Using SevenNet-0 in SevenNet 0.13.0, we obtained the shear modulus, formation energy and volume per atom of 18 crystals that contain tin. The table shows them.

| crystal | structure | shear modulus (GPa) | formation energy (eV/atom) | volume per atom (Å³) |
|---|---|---|---|---|
| CuAgHgSnTe4 | I-4 | 9 | −0.188 | 32.98 |
| SiGeSnPb | P-4m2 | 13 | 0.267 | 30.65 |
| LaCeCu2Sn2 | P-6m2 | 21 | −0.549 | 24.11 |
| Sc9In2SnB3 | P-3m1 | 15 | −0.519 | 20.62 |
| ZrHfTiNi3Sn3 | Cm | 33 | −0.602 | 18.72 |
| CoCuSn2 | Pnnm | 28 | −0.024 | 18.18 |
| CuAg2Sn | P2_1/m | 11 | 0.010 | 17.84 |
| SnSiO4 | C222_1 | 17 | −2.093 | 17.79 |
| CuAg6Pd5Sn4 | Fmm2 | 16 | −0.231 | 17.57 |
| KTlSnF6 | P3m1 | 9 | −2.482 | 17.46 |
| NiPd2Sn | Pmmn | 26 | −0.382 | 15.48 |
| ZrSnPb2O6 | P4/mmm | 74 | −1.915 | 14.48 |
| CoNiCu4Sn2 | Amm2 | 30 | −0.021 | 13.82 |
| NiCu2Sn | Pmmn | 24 | −0.068 | 13.71 |
| Si3Sn2C5 | P3m1 | 96 | 0.298 | 12.83 |
| GeSn2N4 | R3m | 75 | 0.141 | 12.61 |
| Na2ZnSnO4 | C2/m | 50 | −1.664 | 11.94 |
| Si2GeSnO8 | Amm2 | 126 | −2.010 | 9.62 |

On average, the shear modulus is 71 GPa for the 3 crystals that contain germanium. For the rest, it is 31 GPa. Shear modulus and volume per atom mostly run in opposite directions. A higher shear modulus usually comes with a smaller volume per atom. Compare LaCeCu2Sn2 with KTlSnF6. The shear modulus of LaCeCu2Sn2 is higher, at 21 GPa against 9 GPa. But its volume per atom is larger, at 24.11 Å³ against 17.46 Å³.